Calculated minimum direct gaps for crystals of four elements

The values of minimum direct gaps shown here for 9 crystals of four elements come from PBEsol+U calculations carried out in SIESTA 5.4.2. For the structures, we used geometries relaxed with r2SCAN. Unlike the other columns, the mean atomic mass comes straight from the formula rather than from the calculations.

```json
[
  {"crystal": "BaSn2PbO6", "structure": "P4/mmm", "minimum direct gap (eV)": 1.47, "mean atomic mass (u)": 67.8},
  {"crystal": "Ba3HfTi2O9", "structure": "Cmmm", "minimum direct gap (eV)": 2.52, "mean atomic mass (u)": 55.3},
  {"crystal": "Sr2TiSnO6", "structure": "Fm-3m", "minimum direct gap (eV)": 3.20, "mean atomic mass (u)": 43.8},
  {"crystal": "Sr2ZrSnO6", "structure": "Fm-3m", "minimum direct gap (eV)": 4.01, "mean atomic mass (u)": 48.1},
  {"crystal": "SrCa2Ti3O9", "structure": "Amm2", "minimum direct gap (eV)": 2.66, "mean atomic mass (u)": 30.4},
  {"crystal": "BaTi2PbO6", "structure": "P4mm", "minimum direct gap (eV)": 2.48, "mean atomic mass (u)": 53.6},
  {"crystal": "ZrTiPb2O6", "structure": "P4/mmm", "minimum direct gap (eV)": 2.10, "mean atomic mass (u)": 64.9},
  {"crystal": "ZrTiSn2O6", "structure": "P4mm", "minimum direct gap (eV)": 2.27, "mean atomic mass (u)": 47.3},
  {"crystal": "Ba2SrTi3O9", "structure": "Amm2", "minimum direct gap (eV)": 2.68, "mean atomic mass (u)": 43.3}
]
```

There is a general tendency here: where the minimum direct gap is larger, the mean atomic mass is usually lower. One exception is Sr2ZrSnO6 against SrCa2Ti3O9: Sr2ZrSnO6 has the larger minimum direct gap (4.01 eV against 2.66 eV), yet its mean atomic mass is higher, at 48.1 u compared with 30.4 u. Another counter-example: although Ba3HfTi2O9 has a larger minimum direct gap than ZrTiSn2O6 (2.52 eV and 2.27 eV respectively), its mean atomic mass is higher, at 55.3 u compared with 47.3 u. Averaged over the 4 entries that contain strontium, the minimum direct gap comes to 3.14 eV, against 2.17 eV for the remaining crystals.